# Comparing films with (001) faces by electron affinity, ionisation energy and band gap

Here the calculated electron affinity, ionisation energy and band gap are shown for 11 films with (001) faces. The values come from HSE06@PBE calculations carried out in GPAW. Before these calculations, the structures had been relaxed with a different method, PBE.

| crystal | crystal structure | film | electron affinity (eV) | ionisation energy (eV) | band gap (eV) |
|---|---|---|---|---|---|
| Si(001) | Cmcm | 6.4 Å, H-capped | 3.54 | 4.9 | 1.353 |
| CsBSe3(001) | P2_1/c | 6.1 Å | 2.57 | 5.1 | 2.533 |
| MgZnO2(001) | I4_1/amd | 8.6 Å | 3.02 | 6.0 | 2.948 |
| MgS(001) | rock salt | 7.8 Å | 2.45 | 6.3 | 3.806 |
| KI(001) | rock salt | 10.8 Å | 1.58 | 6.4 | 4.808 |
| ZnO(001) | rock salt | 13.0 Å | 4.26 | 6.6 | 2.358 |
| ZrO2(001) | I4_1/amd | 13.5 Å | 2.10 | 7.1 | 5.039 |
| RbF(001) | rock salt | 17.2 Å | 0.67 | 7.4 | 6.772 |
| BaWO4(001) | I4_1/a | 9.7 Å | 1.90 | 8.2 | 6.263 |
| BiAsO4(001) | I4_1/a | 8.9 Å | 4.41 | 8.3 | 3.890 |
| GeO2(001) | P4_2/mnm | 5.8 Å | 5.51 | 9.5 | 3.954 |

In this table, a larger band gap mostly goes along with a higher ionisation energy. BiAsO4(001) and ZrO2(001) are one counterexample. The band gap of ZrO2(001) (5.039 eV) is larger than that of BiAsO4(001) (3.890 eV), but the ionisation energy of ZrO2(001) (7.1 eV) is lower than that of BiAsO4(001) (8.3 eV). Taken together, the 6 crystals in the table that contain oxygen have a mean ionisation energy of 7.6 eV. For the other crystals, the mean is 6.0 eV.